Crystals that contain silicon: mean nearest-neighbour distance and formation energy

I ran PET-MAD-S 1.6 calculations in UPET on 18 crystals that contain silicon, and the table below collects their mean nearest-neighbour distance and formation energy. The mean atomic mass needs no calculation. It is fixed by the formula.

```
crystal,mean nearest-neighbour distance (Å),formation energy (eV/atom),mean atomic mass (u)
SiSn2C (P3m1),2.31,0.6768,69.38
Si2GeC (P3m1),2.03,0.3460,35.20
Si4GeSn3 (Pm),2.48,0.1334,67.64
Si3Ge (Fmm2),2.36,0.1230,39.22
AlAg12SiSb2 (Fmm2),2.86,0.0881,99.56
Al8SiGe2C3 (Cm),2.15,0.0786,30.37
SiGe18Pb (Pm),2.46,0.0452,77.13
MoSi2C3 (P3m1),1.90,0.0275,31.36
SiGe (Ama2),2.38,0.0046,50.36
TaSiGe (I4mm),2.71,-0.2076,93.89
W3Si5Ge (Cm),2.59,-0.2243,84.95
ZrSi (P6_3/mmc),2.65,-0.2796,59.65
TaVMoSi6 (P2),2.50,-0.4279,55.15
Zr2SiPb (Pmn2_1),2.74,-0.4785,104.43
ZrTi3Si8 (Cm),2.50,-0.5541,38.29
HfSi4PbN8 (R3m),1.87,-0.6099,43.58
HfTi5Si4 (P4/m),2.53,-0.8082,53.02
BaSr3Si4N8 (Cm),1.95,-1.4063,39.04
```

- For formation energy, the range runs from -1.4063 eV/atom for BaSr3Si4N8 up to 0.6768 eV/atom for SiSn2C.
- The formation energy does not follow the mean nearest-neighbour distance in any clear way here.
- The crystals that contain carbon, 4 in number, average 0.2822 eV/atom in formation energy, while the rest average -0.3287 eV/atom.